Listed below are 13 films that contain hafnium with their mean nearest-neighbour distance and surface energy. These are calculated values, obtained with PET-OMAD-S in UPET.

```
crystal         crystal structure    film  mean nearest-neighbour distance (Å)  surface energy (J/m²)
HfPtSi(001)                  Pnma   7.6 Å                               2.5322                   2.40
HfMoSi(100)                  Pnma   6.9 Å                               2.5416                   3.00
HfSi2(001)                   Cmcm   5.5 Å                               2.5193                   1.83
HfP(001)                rock salt  15.7 Å                               2.5403                   0.79
Zr2HfN3(10-10)              P-3m1   5.6 Å                               2.0853                   2.85
HfMoN2(11-20)               P-6m2   4.4 Å                               2.0756                   2.29
HfTiO4(100)                 I-4m2   3.9 Å                               1.8847                   0.75
HfV3(100)                    Cmmm   9.2 Å                               2.4337                   2.11
HfTi2(11-20)                P-6m2   7.0 Å                               2.7241                   1.91
Hf2Ge(101)                 I4/mcm   6.1 Å                               2.7349                   2.03
HfSi(100)                    Pnma  10.3 Å                               2.5544                   2.45
HfWN2(11-20)                P-6m2   8.8 Å                               2.1075                   2.40
Hf2Cu(001)                 I4/mmm  16.5 Å                               2.7789                   2.28
```

Across these crystals, the mean nearest-neighbour distance and the surface energy vary without any clear relation to each other. Although the mean nearest-neighbour distance of HfP(001) and that of HfSi(100) are almost equal, at 2.5403 Å and 2.5544 Å, their surface energy differs clearly: 0.79 J/m² against 2.45 J/m². At 3.00 J/m², the surface energy of HfMoSi(100) is the highest in the table. That of HfTiO4(100), at 0.75 J/m², is the lowest.